# Table of density, mean nearest-neighbour distance and formation energy for crystals that contain zirconium

For 11 crystals that contain zirconium I computed the density, mean nearest-neighbour distance and formation energy with r2SCAN. The calculations were carried out in VASP, and the table summarizes the results. The mean atomic mass is given for reference and comes from the chemical formula, not from any calculation.

| crystal | mean atomic mass (u) | density (g/cm³) | mean nearest-neighbour distance (Å) | formation energy (eV/atom) |
|---|---|---|---|---|
| Zr3HfRe8 (P3m1) | 161.82 | 15.56 | 2.74 | -0.44 |
| Zr2W3MoN6 (Cm) | 76.16 | 11.71 | 2.19 | -0.76 |
| ZrTa5Ge3C3 (P3m1) | 104.16 | 9.97 | 2.24 | 0.09 |
| ZrHfNbN3 (I4mm) | 67.44 | 9.75 | 2.20 | -1.74 |
| Zr3Hf2VN6 (C2) | 63.80 | 9.28 | 2.22 | -1.84 |
| Zr3Hf3AlSn (R-3) | 119.35 | 9.25 | 2.83 | -0.26 |
| Zr3Hf5Si8 (Pm) | 86.93 | 8.41 | 2.58 | -0.90 |
| ZrMoN2 (P-6) | 53.80 | 7.60 | 2.10 | -1.21 |
| ZrAl2PbO6 (R32) | 44.84 | 7.12 | 1.97 | -2.85 |
| ZrC (WC type) | 51.62 | 6.30 | 2.39 | -0.32 |
| BaZrS3 (Pnma) | 64.95 | 4.29 | 2.67 | -2.15 |

The calculated mean nearest-neighbour distance is smallest for ZrAl2PbO6, with 1.97 Å, and largest for Zr3Hf3AlSn, with 2.83 Å. I observe a general tendency for the mean nearest-neighbour distance to be larger in crystals whose mean atomic mass is higher, with some exceptions. The trend breaks down for Zr2W3MoN6 relative to ZrC. Its mean atomic mass is higher, at 76.16 u against 51.62 u, but its mean nearest-neighbour distance is smaller, at 2.19 Å against 2.39 Å. A similar mean atomic mass does not imply a similar mean nearest-neighbour distance here. The mean atomic mass of Zr3Hf2VN6 is 63.80 u and that of BaZrS3 is 64.95 u, but their mean nearest-neighbour distances are 2.22 Å and 2.67 Å.